# Table of density, density of states near the Fermi level, Fermi velocity and formation energy for crystals that contain niobium

This table holds calculated density, density of states near the Fermi level, Fermi velocity and formation energy for 10 crystals that contain niobium, obtained with r2SCAN in VASP.

| crystal | structure | density (g/cm³) | DOS within 0.2 eV of the Fermi level (states/eV per atom) | mean Fermi velocity (×10⁵ m/s) | formation energy (eV/atom) |
|---|---|---|---|---|---|
| NbAl2 | fluorite | 4.04 | 0.983 | 4.1 | 0.46 |
| NbAl | Cmme | 5.90 | 0.489 | 5.0 | -0.14 |
| NbVSiN | R3m | 6.15 | 0.898 | 3.1 | -0.70 |
| TiNb2C | R-3m | 6.74 | 0.881 | 3.4 | -0.39 |
| NbGe2Sb | R3m | 7.21 | 0.570 | 3.4 | 0.13 |
| TiNbCu2 | P4mm | 7.63 | 0.465 | 3.8 | -0.01 |
| NbGaRhRu | P4mm | 10.37 | 0.639 | 4.0 | -0.50 |
| Nb3W | R-3m | 11.08 | 1.095 | 5.8 | -0.02 |
| NbPt | CsCl type | 14.15 | 1.455 | 4.6 | -0.31 |
| NbRe | Cmmm | 14.38 | 0.528 | 7.4 | -0.21 |

NbAl2 had the highest formation energy, 0.46 eV/atom, and NbVSiN the lowest, -0.70 eV/atom. No clear relation between formation energy and Fermi velocity showed up in this table.